# Crystals of space group R-3m: volume per atom and band gap

Here we look at 14 crystals of space group R-3m. For each one, the table gives the volume per atom and band gap, calculated with optB88-vdW using CP2K 2026.2.

```
crystal  volume per atom (Å³)  band gap (eV)
SrCN2                   17.40            3.1
LaAgO2                  19.88            2.8
ScAgO2                  14.04            2.1
SnS2                    23.69            0.9
Pb2TeSe                 33.71            0.6
Pb2SeS                  29.28            0.5
Ge2TeSe                 25.97            0.3
Ta3Mo2                  17.11            0.0
AlCd                    20.84            0.0
Pd                      15.48            0.0
NbInS4                  20.73            0.0
Ta5Nb                   18.79            0.0
ZrBr                    25.36            0.0
Sn2TeSe                 31.46            0.0
```

- The band gap does not follow the volume per atom in any clear way for these crystals.
- For SrCN2, the volume per atom is 17.40 Å³ and the band gap is 3.1 eV. For Ta3Mo2, the volume per atom is close at 17.11 Å³, but the band gap is clearly different at 0.0 eV.
- Of all the crystals in the table, Pb2TeSe has the largest volume per atom, 33.71 Å³, and ScAgO2 has the smallest, 14.04 Å³.
- For Ge2TeSe 25.97 Å³, Sn2TeSe 31.46 Å³, Pb2TeSe 33.71 Å³, where one element moves down its group and the rest stays the same, the volume per atom grows from each crystal to the next.